# The Poisson's ratio and volume per atom of crystals of three elements

The following table gathers the Poisson's ratio and volume per atom of 14 crystals of three elements. All values come from calculations with PET-OMat-S, carried out in UPET 0.3.1.

```
crystal	structure	Poisson's ratio	volume per atom (Å³)
Al12Cu3Pt	Im-3m	0.41	15.028
HgAsSe2	R-3m	0.39	23.853
Cu2AuBi3	P-3m1	0.38	23.399
Fe2CoCu	P2/m	0.38	11.497
TaNb2W3	C2/m	0.37	17.131
ScAgS2	P3m1	0.36	21.144
Co2Ni3Si10	Immm	0.35	13.009
Co3Cu3W2	Amm2	0.34	12.236
Ta2W4Mo	R-3m	0.32	16.615
TiSiC2	P6_3mc	0.31	11.902
LiSbTe2	Imma	0.29	28.552
Ta3NbC4	C2/m	0.26	11.278
KNa2Bi	Heusler	0.25	31.758
Li5BrCl4	R-3m	0.24	17.787
```

The volume per atom ranges from 11.278 Å³ for Ta3NbC4 up to 31.758 Å³ for KNa2Bi. Comparing the volume per atom with the Poisson's ratio, we find no clear pattern connecting the two for these crystals. Although the volume per atom of Fe2CoCu, 11.497 Å³, is close to that of Ta3NbC4, 11.278 Å³, the Poisson's ratio of the two is clearly different: 0.38 against 0.26. Splitting the table into the 3 crystals that contain cobalt and those that do not, we find mean values of the volume per atom of 12.247 Å³ and 19.859 Å³ respectively.